# Change in volume per atom and density of states near the Fermi level across point defects in crystals that contain hafnium

The table we put together listed the change in volume per atom and density of states near the Fermi level of 8 point defects in crystals that contain hafnium, all calculated with HSE06 in the unnamed plane-wave code.

| crystal | crystal structure | defect | change in volume (%) | DOS within 0.4 eV of the Fermi level (states/eV per atom) |
|---|---|---|---|---|
| Hf2Ge | I4/mcm | In-doped, cell of 24 atoms | 2.020 | 0.34 |
| ZrHfSn | P-62m | Nb-doped, cell of 27 atoms | -0.698 | 0.39 |
| Hf4BiAsP2 | P-6m2 | Ti-doped, cell of 32 atoms | -0.768 | 0.22 |
| HfN | rock salt | 12.5% Cd | 1.893 | 0.24 |
| Hf4InN3 | P6_3/mmc | C-doped, cell of 48 atoms | 0.328 | 0.18 |
| Hf5Ge3 | P6_3/mcm | 5% Ti | -0.946 | 0.37 |
| Hf2InN | P6_3/mmc | Nb-doped, cell of 32 atoms | -0.661 | 0.29 |
| HfTi4N4 | I4/m | Bi-doped, cell of 36 atoms | 3.712 | 0.33 |

Put side by side, change in volume per atom and density of states near the Fermi level showed no clear relation for these crystals. Looking down the change in volume per atom column, Bi-doped HfTi4N4 came out on top with 3.712 %, while Hf5Ge3 with 5% Ti was at the other end with -0.946 %.